These are my WC results from SIESTA 5.4.2 for 10 crystals of space group P1, listing the formation energy, volume per atom and band gap of each.

| crystal | formation energy (eV/atom) | volume per atom (Å³) | band gap (eV) |
|---|---|---|---|
| ScInSiGeO7 | -2.49 | 12.270 | 3.17 |
| Li3AlGa2SO5 | -2.05 | 9.954 | 2.94 |
| KNaGa2O4 | -1.95 | 11.485 | 2.88 |
| Li3AlGa2S3O3 | -1.64 | 13.121 | 2.29 |
| Zn4Si2GeSnN8 | -0.65 | 11.404 | 1.95 |
| Ba4SeS7 | -1.62 | 29.043 | 1.02 |
| ZnCd2HgS4 | -0.67 | 23.175 | 0.99 |
| Ba4Se3S5 | -1.58 | 29.980 | 0.75 |
| MgHgSi2S5O | -0.90 | 17.493 | 0.73 |
| TaNbGeSe | -0.44 | 17.570 | 0.00 |

Crystals with a larger band gap mostly have a smaller volume per atom, though not in every case. I'd point to Ba4SeS7 and MgHgSi2S5O as one exception. The band gap is 1.02 eV for Ba4SeS7 and 0.73 eV for MgHgSi2S5O, while the volume per atom is 29.043 Å³ for Ba4SeS7 and 17.493 Å³ for MgHgSi2S5O, so the volume per atom of Ba4SeS7 is larger despite its larger band gap. A further case is ScInSiGeO7 against Zn4Si2GeSnN8. Although ScInSiGeO7 has the larger band gap (3.17 eV vs. 1.95 eV), the volume per atom of ScInSiGeO7 is larger than that of Zn4Si2GeSnN8, 12.270 Å³ vs. 11.404 Å³.